Crystals of three elements: calculated density, Fermi velocity and mean nearest-neighbour distance

Each row of the table below is one of 9 crystals of three elements. The columns give the density, Fermi velocity and mean nearest-neighbour distance, which we calculated with PBE in the unnamed plane-wave code.

```
crystal               density (g/cm³)  mean Fermi velocity (×10⁵ m/s)  mean nearest-neighbour distance (Å)
TiAlRh (P3m1)                    6.38                             2.3                                2.632
Ni2PBr (P-6m2)                   6.08                             2.6                                2.407
LiInSe2 (P4/mmm)                 5.26                             2.9                                2.739
Ni2SeS (P-6m2)                   6.56                             3.4                                2.428
MoSiC2 (P3m1)                    5.24                             3.7                                1.938
Nb2SeS (P-6m2)                   7.35                             4.4                                2.553
NaZrS2 (R3m)                     3.65                             4.8                                2.676
NiSiC (half-Heusler)             5.06                             4.9                                2.192
TiZn2Ge (P4/mmm)                 6.88                             5.7                                2.720
```

We also compared the mean nearest-neighbour distance with the density, but in this table the two showed no clear relation. LiInSe2 and TiZn2Ge had nearly the same mean nearest-neighbour distance (2.739 Å and 2.720 Å), but their density differed clearly: 5.26 g/cm³ against 6.88 g/cm³.